Table 1 gives calculated values of Fermi velocity and density of states near the Fermi level for 12 crystals of four elements. The calculations used LDA and were run in Quantum ESPRESSO 7.5. The atomic positions and cell shapes had been optimised with PBEsol in advance. The mean atomic mass is not a calculated result. It follows directly from the chemical formula.

\begin{tabular}{lrrrr}
\hline
crystal & structure & mean atomic mass (u) & mean Fermi velocity (×10⁵ m/s) & DOS within 0.2 eV of the Fermi level (states/eV per atom) \\
\hline
FeNiSbBr & P3m1 & 79.1 & 1.82 & 1.297 \\
TiAlCoNi & P4mm & 48.1 & 2.66 & 0.936 \\
ScMnCoMo & P4mm & 63.7 & 1.68 & 1.095 \\
HfSiCN & R3m & 58.1 & 6.52 & 0.254 \\
FeNiAsBr & P3m1 & 67.3 & 1.81 & 1.209 \\
TaNbCN & R3m & 75.0 & 7.74 & 0.295 \\
MgZnTeSe & R3m & 74.1 & 4.65 & 0.195 \\
ScZrMnCo & P4mm & 62.5 & 2.42 & 0.904 \\
CoNiCuSn & F-43m & 75.0 & 3.54 & 0.876 \\
TaNbAsP & Imm2 & 94.9 & 3.36 & 0.152 \\
InNiCuSn & F-43m & 88.9 & 7.24 & 0.497 \\
TaNbCN & P3m1 & 75.0 & 3.76 & 0.609 \\
\hline
\end{tabular}

FeNiSbBr shows the highest density of states near the Fermi level in the table, with 1.297 states/eV per atom. TaNbAsP lies at the other end, with 0.152 states/eV per atom. Where the density of states near the Fermi level is higher, the Fermi velocity is usually lower.

One exception concerns InNiCuSn and TaNbAsP. Of the two, InNiCuSn has the higher density of states near the Fermi level, at 0.497 states/eV per atom compared with 0.152 states/eV per atom. Its Fermi velocity of 7.24 ×10⁵ m/s is nevertheless higher than the 3.36 ×10⁵ m/s found for TaNbAsP. FeNiSbBr likewise breaks the pattern relative to ScMnCoMo. It has the higher density of states near the Fermi level of the two, 1.297 states/eV per atom compared with 1.095 states/eV per atom. Its Fermi velocity is nonetheless higher, 1.82 ×10⁵ m/s compared with 1.68 ×10⁵ m/s. The 5 crystals that contain nickel have a mean density of states near the Fermi level of 0.963 states/eV per atom. The remaining crystals average 0.501 states/eV per atom.